This record gives calculated band gap and mean nearest-neighbour distance for 13 crystals that contain thallium. The calculations were run in SIESTA with PBE.

| crystal | structure | band gap (eV) | mean nearest-neighbour distance (Å) |
|---|---|---|---|
| Mg2AlTl | F-43m | 0.0 | 3.12 |
| Al2GaTlSb4 | P-4m2 | 0.0 | 2.74 |
| Sr2Tl2PN | Pmmm | 0.0 | 2.64 |
| TlSe | I4/mcm | 0.0 | 3.07 |
| TlSbTe2 | R-3m | 0.2 | 3.22 |
| KTlF3 | Fm-3m | 1.6 | 2.49 |
| Mg10GaTl | C2 | 0.0 | 3.11 |
| TlCuO | Cmme | 0.0 | 2.07 |
| LaTl3 | Cu3Au type | 0.0 | 3.48 |
| K2TlAuI6 | P4/mmm | 0.0 | 3.16 |
| TlPbI3 | Cmcm | 2.1 | 3.31 |
| TlCdAg2 | Pmm2 | 0.0 | 3.01 |
| TlCuO2 | R-3m | 0.0 | 1.96 |

The band gap and the mean nearest-neighbour distance appeared unrelated for this set.

Band gaps from PBE tended to fall short of measured gaps.